## Calculated maximum gap near the Fermi level and maximum atomic spin moment of point defects in crystals that contain antimony

The following table gives maximum gap near the Fermi level and maximum atomic spin moment for 14 point defects in crystals that contain antimony. The values were obtained from HSE06 calculations performed with VASP. The crystal structures had been relaxed beforehand with r2SCAN.

```
crystal       crystal structure                                                             defect  max. gap near the Fermi level (eV)  max. spin moment of an atom (μB)
MnSb2F12                      –                                                      25% Sn, sheet                               1.827                             4.633
CuSbS2                     Pnma                                         Mn-doped, cell of 32 atoms                               1.244                             4.407
GaAlSb2                   I-42d                                         Ti-doped, cell of 40 atoms                               1.405                             0.951
GaSb                zinc blende                                         Ru-doped, cell of 32 atoms                               0.277                             0.744
BiSbO4                     Cmmm                                         Cl-doped, cell of 24 atoms                               1.048                             0.264
Li3SbS3                     R-3                                         Si-doped, cell of 28 atoms                               1.789                             0.263
AlIn5Sb2P4                 P3m1                                          S-doped, cell of 36 atoms                               0.205                             0.191
BiSbS3                        –  Sb-on-S antisite (next to 1 Bi and 2 Sb), sheet, cell of 20 atoms                               0.941                             0.179
CdSbS2Br                   C2/m                                                           16.7% Se                               2.146                             0.117
InAlSb2                     R3m               Sb vacancy (next to 3 Al and 1 In), cell of 27 atoms                               0.510                             0.067
Ba2BiSbCl2O4               Amm2                         Cl vacancy (4-fold site), cell of 29 atoms                               2.545                             0.057
In4Sb3P                    Pmm2                         Sb vacancy (site 2 of 2), cell of 31 atoms                               0.589                             0.042
IrSb3                      Im-3                                         Pb-doped, cell of 32 atoms                               0.215                             0.034
Mg6SbAs3                     Cm                         Mg vacancy (site 1 of 6), cell of 29 atoms                               1.201                             0.000
```

For these crystals, maximum atomic spin moment and maximum gap near the Fermi level vary largely independently of one another. In terms of maximum gap near the Fermi level, the Cl vacancy in Ba2BiSbCl2O4 (2.545 eV) and S-doped AlIn5Sb2P4 (0.205 eV) mark the two ends of the range.